The formation energy, minimum direct gap, density and volume per atom of 13 crystals of space group Cm are given below. These values come from calculations with PBE+D3(BJ) in VASP.

```json
[
  {"crystal": "Bi2Sb2Te4SeS", "formation energy (eV/atom)": -0.23, "minimum direct gap (eV)": 0.3, "density (g/cm³)": 7.07, "volume per atom (Å³)": 30.14},
  {"crystal": "HfSn2Se5S", "formation energy (eV/atom)": -0.68, "minimum direct gap (eV)": 0.5, "density (g/cm³)": 6.21, "volume per atom (Å³)": 25.03},
  {"crystal": "ScCuI3Br", "formation energy (eV/atom)": -1.18, "minimum direct gap (eV)": 0.5, "density (g/cm³)": 5.13, "volume per atom (Å³)": 30.71},
  {"crystal": "ZrHf3SeS7", "formation energy (eV/atom)": -1.64, "minimum direct gap (eV)": 0.7, "density (g/cm³)": 5.87, "volume per atom (Å³)": 21.94},
  {"crystal": "CdSnS2", "formation energy (eV/atom)": -0.53, "minimum direct gap (eV)": 0.9, "density (g/cm³)": 5.56, "volume per atom (Å³)": 22.03},
  {"crystal": "Ga2InSe2S", "formation energy (eV/atom)": -0.57, "minimum direct gap (eV)": 0.8, "density (g/cm³)": 4.90, "volume per atom (Å³)": 25.10},
  {"crystal": "WMoTe2S2", "formation energy (eV/atom)": -0.52, "minimum direct gap (eV)": 1.2, "density (g/cm³)": 8.10, "volume per atom (Å³)": 20.48},
  {"crystal": "PtSn2Se4S2", "formation energy (eV/atom)": -0.42, "minimum direct gap (eV)": 0.9, "density (g/cm³)": 6.55, "volume per atom (Å³)": 22.88},
  {"crystal": "CdH2O2", "formation energy (eV/atom)": -1.09, "minimum direct gap (eV)": 1.8, "density (g/cm³)": 4.81, "volume per atom (Å³)": 10.10},
  {"crystal": "Bi4TeSe4O", "formation energy (eV/atom)": -0.44, "minimum direct gap (eV)": 0.3, "density (g/cm³)": 7.62, "volume per atom (Å³)": 28.22},
  {"crystal": "Ga4Te2SeS", "formation energy (eV/atom)": -0.45, "minimum direct gap (eV)": 0.5, "density (g/cm³)": 5.07, "volume per atom (Å³)": 26.42},
  {"crystal": "W2MoTeS5", "formation energy (eV/atom)": -0.80, "minimum direct gap (eV)": 1.5, "density (g/cm³)": 7.44, "volume per atom (Å³)": 18.64},
  {"crystal": "GaB5P2N4", "formation energy (eV/atom)": -0.32, "minimum direct gap (eV)": 1.4, "density (g/cm³)": 2.70, "volume per atom (Å³)": 12.38}
]
```

The formation energy ranges from −1.64 eV/atom for ZrHf3SeS7 to −0.23 eV/atom for Bi2Sb2Te4SeS. So Bi2Sb2Te4SeS has the highest value, and ZrHf3SeS7 has the lowest. We look for a trend between the minimum direct gap and the formation energy. This table shows none.